Calculations with r2SCAN+D3(BJ), run in GPAW, provide the maximum gap near the Fermi level and substitution energy of the 11 point defects in crystals that contain sulfur in the table below.

```
crystal	crystal structure	defect	max. gap near the Fermi level (eV)	substitution energy (eV)
HfPtSe2S2	Pm	Sb-doped, cell of 24 atoms	0.266	1.7
MoSeS	P-6m2	Nb-doped, cell of 24 atoms	0.666	-1.0
HfS2	CdI2 type	Te-doped, cell of 27 atoms	1.128	1.6
HfSeS	P3m1	Cl-doped, cell of 27 atoms	1.155	-0.5
Mo4Se7S	P3m1	W-doped, cell of 36 atoms	0.652	0.4
Ga3InS4	P3m1	Te-doped, cell of 32 atoms	1.624	1.0
ZrSnS4	P-3m1	Ti-doped, cell of 24 atoms	0.925	1.1
ZrHf2Se4S2	Cm	N-doped, cell of 27 atoms	1.131	1.0
Sn2SeS3	P3m1	Te-doped, cell of 36 atoms	1.000	0.9
GaS	R-3m	Ge-doped, cell of 28 atoms	1.127	2.3
PtSnSe2S2	Pm	P-doped, cell of 24 atoms	0.462	1.6
```

The maximum gap near the Fermi level ranges from 0.266 eV for Sb-doped HfPtSe2S2 to 1.624 eV for Te-doped Ga3InS4. We find no clear pattern between the maximum gap near the Fermi level and the substitution energy in these crystals. The 7 crystals that contain selenium have a mean maximum gap near the Fermi level of 0.762 eV, the others a mean of 1.201 eV. The defects are neutral, and their energies refer to atoms exchanged with the pure elements.